For this part of the work we calculated the effective hole mass and band gap of 7 crystals that contain barium, using revPBE as implemented in SIESTA 5.4.2, and the results are collected in the table below.

```json
[
  {"crystal": "BaAg2SnS4 (I222)", "hole mass (mₑ)": 0.493, "band gap (eV)": 0.62},
  {"crystal": "BaTi3Pb2O9 (Cmmm)", "hole mass (mₑ)": 0.670, "band gap (eV)": 1.74},
  {"crystal": "Ba2TiPbO6 (Fm-3m)", "hole mass (mₑ)": 1.293, "band gap (eV)": 0.80},
  {"crystal": "Ba2SrTi3O9 (P4mm)", "hole mass (mₑ)": 1.335, "band gap (eV)": 1.77},
  {"crystal": "Ba2ZrSnO6 (P4/mmm)", "hole mass (mₑ)": 1.481, "band gap (eV)": 1.44},
  {"crystal": "Ba2Ti3PbO9 (P3m1)", "hole mass (mₑ)": 1.548, "band gap (eV)": 2.69},
  {"crystal": "BaTi3Pb2O9 (P3m1)", "hole mass (mₑ)": 1.586, "band gap (eV)": 2.70}
]
```

The largest band gap in the table belongs to BaTi3Pb2O9 (P3m1) (2.70 eV), and the smallest to BaAg2SnS4 (0.62 eV). The table suggests that a larger effective hole mass goes, more often than not, with a larger band gap. The comparison between Ba2TiPbO6 and BaTi3Pb2O9 (Cmmm) runs the other way. Although the effective hole mass of Ba2TiPbO6 is larger, at 1.293 mₑ against 0.670 mₑ, its band gap is smaller, at 0.80 eV against 1.74 eV. Taking the mean band gap separately, we obtain 1.98 eV for the 4 crystals that contain lead and 1.28 eV for all others. As is usual for revPBE, the calculated band gaps are expected to be smaller than those found by measurement.